## Electron affinity, band gap and ionisation energy across a set of films with (111) faces

We calculated the electron affinity, band gap and ionisation energy of 6 films with (111) faces with PBEsol, using the unnamed code. The results are shown in the table below.

```
crystal        crystal structure                   film  electron affinity (eV)  band gap (eV)  ionisation energy (eV)
Mg2C(111)           antifluorite                  9.4 Å                     2.4          0.611                   2.995
Ge(111)                  diamond        9.8 Å, H-capped                     4.0          0.440                   4.438
MoO2(111)                      –  8 Å, O at the surface                     4.5          0.149                   4.665
Cu2O(111)                  Pn-3m                  7.3 Å                     4.3          0.607                   4.869
Ag2O(111)                  Pn-3m                 13.6 Å                     4.7          0.285                   4.936
Cs2TeCl6(111)              Fm-3m                 18.1 Å                     3.4          2.632                   6.065
```

In this table, a larger electron affinity mostly comes with a smaller band gap. We should read this as a tendency, since not every pair of crystals follows it. One exception is given by Cu2O(111) and Ge(111), with values of electron affinity of 4.3 eV and 4.0 eV and values of band gap of 0.607 eV and 0.440 eV. Here the crystal with the larger electron affinity, Cu2O(111), has the larger band gap. Of all the crystals in the table, Ag2O(111) has the largest electron affinity, at 4.7 eV, and Mg2C(111) has the smallest electron affinity, at 2.4 eV.